The table lists volume per atom, density and formation energy for 9 crystals that contain nickel, calculated with r2SCAN in the unnamed plane-wave code. The mean atomic mass depends only on the formula of a crystal and is therefore not part of the calculated results.

| crystal | structure | volume per atom (Å³) | density (g/cm³) | mean atomic mass (u) | formation energy (eV/atom) |
|---|---|---|---|---|---|
| La2GaNiSb4 | P-4m2 | 25.483 | 7.276 | 112 | -0.74 |
| Ni2AuSn | P4_2/mmc | 14.500 | 12.399 | 108 | 0.00 |
| Ni3Sn2 | Pnma | 14.851 | 9.247 | 83 | -0.22 |
| NiPdGe2 | Pmc2_1 | 14.704 | 8.763 | 78 | -0.33 |
| Mn2FeNi | P4/mmm | 10.233 | 9.104 | 56 | 0.45 |
| AlNi2As | Pmn2_1 | 13.166 | 6.914 | 55 | -0.41 |
| Al6NiAg3 | P-3m1 | 16.539 | 5.464 | 54 | -0.11 |
| CoNi2Mo2Si4 | P3m1 | 13.845 | 6.404 | 53 | -0.06 |
| NiS | rock salt | 13.043 | 5.777 | 45 | -0.33 |

Among these crystals, Ni2AuSn has the highest density, 12.399 g/cm³, and Al6NiAg3 has the lowest, 5.464 g/cm³. In most pairs of crystals, the one with the higher density also has the higher mean atomic mass.

The comparison of Ni3Sn2 with La2GaNiSb4 runs against the tendency: the density of Ni3Sn2 is higher (9.247 g/cm³ against 7.276 g/cm³), whereas its mean atomic mass is lower (83 u against 112 u). The lower density of La2GaNiSb4 compared with Ni3Sn2 comes entirely from the space its atoms occupy. Its volume per atom is 25.483 Å³, while that of Ni3Sn2 is 14.851 Å³, and this difference is large enough to offset the heavier atoms of La2GaNiSb4.